For 10 crystals of three elements, the table gives the minimum optical phonon frequency, elastic constant C13, formation energy and Poisson's ratio. The values come from calculations with MACE-MPA-0, carried out in MACE 0.3.16.

| crystal | min. optical phonon at Γ (cm⁻¹) | C13 (GPa) | formation energy (eV/atom) | Poisson's ratio |
|---|---|---|---|---|
| Ti2VC3 (I4/mmm) | 224.8 | 125.3 | −0.75 | 0.226 |
| TiVGe (I4/mmm) | 128.0 | 86.3 | −0.57 | 0.283 |
| ZrTiN2 (P4/mmm) | 143.7 | 140.0 | −1.68 | 0.289 |
| Co3Ir2Ru (P3m1) | 70.8 | 155.1 | 0.08 | 0.294 |
| CoMoSi4 (P4/mmm) | 136.7 | 145.2 | −0.27 | 0.314 |
| MgHg2Te3 (P3m1) | 23.0 | 20.6 | −0.42 | 0.326 |
| TiCu2W (P4/mmm) | 108.6 | 120.2 | 0.15 | 0.332 |
| TaWSb2 (P-6m2) | 94.8 | 170.0 | 0.42 | 0.349 |
| LuCuO2 (R-3m) | 105.2 | 92.8 | −2.60 | 0.352 |
| Nb3CO2 (P-3m1) | 68.5 | 192.0 | −1.36 | 0.388 |

The Poisson's ratio mostly falls as the minimum optical phonon frequency rises. TiCu2W and Co3Ir2Ru form an exception. The minimum optical phonon frequency of TiCu2W (108.6 cm⁻¹) is higher than that of Co3Ir2Ru (70.8 cm⁻¹). Even so, the Poisson's ratio of TiCu2W (0.332) is higher than that of Co3Ir2Ru (0.294). For the 4 crystals that contain titanium, the mean Poisson's ratio is 0.282. It is 0.337 for all other crystals.